Films with (010) faces: surface energy and mean nearest-neighbour distance

Calculations with MACE-MPA-0+D3(BJ) in MACE 0.3.16 gave the surface energy and mean nearest-neighbour distance of 13 films with (010) faces. The table shows the results.

| crystal | crystal structure | film | surface energy (J/m²) | mean nearest-neighbour distance (Å) |
|---|---|---|---|---|
| SiO2(010) | Pna2_1 | 10.6 Å | 2.033 | 1.6025 |
| Si2N2O(010) | Cmc2_1 | 11.1 Å | 2.243 | 1.6545 |
| TiSiO4(010) | Cmmm | 9.4 Å | 1.351 | 1.8160 |
| TiGeO4(010) | Cmmm | 12.9 Å | 1.084 | 1.8693 |
| YTaO4(010) | P2/c | 5.4 Å | 0.829 | 1.9543 |
| Mg3CdO4(010) | Cm | 6.7 Å | 1.407 | 1.9644 |
| Zn2NCl(010) | Pna2_1 | 7.3 Å | 0.895 | 1.9956 |
| HfSnO4(010) | Cmmm | 6.8 Å | 1.215 | 2.0016 |
| ZrHfO4(010) | P2_1/m | 7.2 Å | 1.279 | 2.0328 |
| Cu2GeSe3(010) | Cc | 6.0 Å | 0.576 | 2.3807 |
| Al3SbAsP(010) | Cm | 4.1 Å | 0.782 | 2.3823 |
| Ga3SbAs2(010) | Cc | 3.6 Å | 0.634 | 2.4913 |
| CaCl2(010) | Pnnm | 9.6 Å | 0.396 | 2.6833 |

In this table, the mean nearest-neighbour distance of CaCl2(010) is the largest, at 2.6833 Å. That of SiO2(010) is the smallest, at 1.6025 Å. The mean nearest-neighbour distance and the surface energy tend to move in opposite directions. A larger mean nearest-neighbour distance usually goes with a lower surface energy. ZrHfO4(010) and YTaO4(010) break the pattern. The mean nearest-neighbour distance is 2.0328 Å for ZrHfO4(010) and 1.9543 Å for YTaO4(010). The surface energy is 1.279 J/m² for ZrHfO4(010) and 0.829 J/m² for YTaO4(010), so that of ZrHfO4(010) is higher.